This brief covers 8 point defects in crystals that contain nitrogen. For each, it gives defect formation energy and maximum gap near the Fermi level. The values come from PBEsol calculations run in Quantum ESPRESSO.

| crystal | crystal structure | defect | defect formation energy (eV) | max. gap near the Fermi level (eV) |
|---|---|---|---|---|
| HfIN | – | N vacancy, sheet, cell of 23 atoms | 3.60 | 0.686 |
| Sc6InN7 | C2/m | N vacancy (site 4 of 4), cell of 41 atoms | 3.76 | 0.820 |
| Ca2IN | R-3m | I vacancy, cell of 27 atoms | 3.22 | 1.557 |
| Ge3N4 | Fd-3m | Ge vacancy (6-fold site), cell of 27 atoms | 7.77 | 1.559 |
| ZrCdN2 | R-3m | Cd vacancy, cell of 27 atoms | 2.27 | 1.800 |
| Sr2NCl | R-3m | Sr vacancy, +1% biaxial strain in the (0001) plane, cell of 27 atoms | 4.43 | 1.951 |
| ScGaN2 | P3m1 | Li interstitial, cell of 37 atoms | 1.21 | 2.023 |
| GaAlN2 | P3m1 | Al vacancy, cell of 35 atoms | 9.37 | 2.153 |

The defect formation energy and the maximum gap near the Fermi level show no clear relation in this table. The Al vacancy in GaAlN2 has the largest maximum gap near the Fermi level in the table: 2.153 eV. The N vacancy in HfIN has the smallest: 0.686 eV.

Defects are treated as neutral. The reference for exchanged atoms is the pure elements.